Calculations with PBE+D3 in ABINIT gave volume per atom and density for 12 crystals of two elements, as tabulated below. The mean atomic mass column is derived from the formula and was not calculated.

```
crystal,structure,volume per atom (Å³),mean atomic mass (u),density (g/cm³)
TiAs,zinc blende,23.43,61,4.35
PtSn,NiAs type,20.16,157,12.92
MoS2,P-3m1,17.50,53,5.06
TiAs,NiAs type,17.27,61,5.90
AgAu,P4/mmm,17.05,152,14.85
TaRu,P4/mmm,15.50,141,15.11
PdPt,R-3m,14.85,151,16.86
SnO2,P4_2/mnm,12.38,50,6.74
ZrN,rock salt,11.89,53,7.35
ZrB2,P6/mmm,10.08,38,6.20
MgB2,P6/mmm,9.37,15,2.71
CrB2,P6/mmm,7.50,25,5.43
```

Crystals with a higher mean atomic mass mostly have a larger volume per atom as well. PdPt and MoS2 run against this tendency. PdPt has the higher mean atomic mass, 151 u against 53 u, yet its volume per atom is smaller: 14.85 Å³ against 17.50 Å³. The same deviation appears for AgAu and TiAs (zinc blende). With 152 u against 61 u, the mean atomic mass of AgAu is higher. Its volume per atom, 17.05 Å³, is nevertheless smaller than that of TiAs (zinc blende), 23.43 Å³. Mean volume per atom is 8.98 Å³ for the 3 crystals that contain boron and 16.67 Å³ for the rest. Of all entries, TiAs (zinc blende) shows the largest volume per atom and CrB2 the smallest: 23.43 Å³ against 7.50 Å³.